Listed are 15 crystals of space group I-4 that contain arsenic together with their bulk modulus and shear modulus. The values were calculated in UPET with PET-MAD-S 1.6.

```
crystal      bulk modulus (GPa)  shear modulus (GPa)
TaZn2BAs4                    78                29.49
NbZn2BAs4                    76                26.45
Al4GaAs5                     67                39.96
ZnCdSi2As4                   66                38.76
BeCdGe2As4                   65                37.01
BeCuSn2As4                   65                29.63
Zn2GeSnAs4                   61                35.82
ZnBeSn2As4                   61                37.49
BeHgSn2As4                   60                31.53
GaIn4As5                     56                27.96
ZnCdSn2As4                   56                26.99
ZnCdSnPbAs4                  54                25.13
Mg2GeSnAs4                   54                25.11
ZnCdPb2As4                   52                23.34
BeSn2PbAs4                   48                 3.85
```

Of all entries, the bulk modulus is highest for TaZn2BAs4 and lowest for BeSn2PbAs4, the values being 78 GPa and 48 GPa respectively. For most pairs of crystals in the table, the one with the higher shear modulus also has the higher bulk modulus. Zn2GeSnAs4 and NbZn2BAs4 illustrate that the relation is not strict: Zn2GeSnAs4 has the higher shear modulus of the two (35.82 GPa against 26.45 GPa), yet the lower bulk modulus (61 GPa against 76 GPa).